## Data for crystals that contain gallium: band gaps

The table below lists the band gaps of 8 crystals that contain gallium, as I calculated them with PBEsol in CP2K 2026.2. Unlike the other columns, the mean atomic mass comes from the formula, not from the calculations.

```
crystal,structure,band gap (eV),mean atomic mass (u)
Rb4NbGaF12,P-3m1,3.387,41
Al2GaInN4,Pm,1.872,37
GaAlSb2,Pm,0.401,85
Y6ScGaN8,P2/m,0.188,48
Ga3Ru2,P6_3/mmc,0.000,82
NaGaTe2,I4/mcm,0.000,87
Ta4GaTe4Se4,F-43m,0.000,125
Ga2In5Sb7,R3m,0.000,112
```

In most pairs of crystals, the one with the larger band gap has the lower mean atomic mass. I note Rb4NbGaF12 and Al2GaInN4 as one departure from the rule. The band gap of Rb4NbGaF12 (3.387 eV) is larger than that of Al2GaInN4 (1.872 eV), and still its mean atomic mass, 41 u, is higher than 37 u.